Calculated minimum direct gap, electron affinity, surface energy and ionisation energy for 10 films with (110) faces are tabulated here. Method: LDA, program: SIESTA.

```
crystal       crystal structure    film  minimum direct gap (eV)  electron affinity (eV)  surface energy (J/m²)  ionisation energy (eV)
NaH(110)              rock salt  11.9 Å                    3.354                    1.38                   0.60                   4.026
LiTeH(110)               Pmc2_1   7.4 Å                    2.568                    2.66                   0.23                   5.226
SiO2(110)                C222_1  12.9 Å                    2.256                    4.81                   1.85                   7.062
MgO(110)              rock salt  18.0 Å                    2.243                    2.36                   2.72                   4.603
CdSe(110)           zinc blende   4.3 Å                    2.026                    3.96                   0.42                   5.981
ScAlN2(110)              P4/mmm   8.5 Å                    1.167                    2.56                   1.40                   3.729
InN(110)            zinc blende   5.3 Å                    0.848                    4.73                   1.69                   5.376
SnO2(110)                rutile  13.5 Å                    0.686                    7.13                   1.33                   7.769
MgGeAs2(110)              I-42d   6.3 Å                    0.420                    4.76                   0.77                   5.178
HgSe(110)           zinc blende  17.4 Å                    0.227                    5.15                   0.36                   5.380
```

Of all entries, SnO2(110) has the highest ionisation energy at 7.769 eV, while ScAlN2(110) has the lowest at 3.729 eV. The electron affinity and the ionisation energy tend to rise together, with some exceptions. MgGeAs2(110) and CdSe(110) run against this: MgGeAs2(110) has the larger electron affinity (4.76 eV against 3.96 eV), yet its ionisation energy is lower, 5.178 eV against 5.981 eV. Of the entries, 3 contain oxygen. Their ionisation energy averages 6.478 eV, that of the others 4.985 eV. SiO2(110) and InN(110) have nearly the same electron affinity (4.81 eV and 4.73 eV), but their ionisation energy differs clearly: 7.062 eV against 5.376 eV.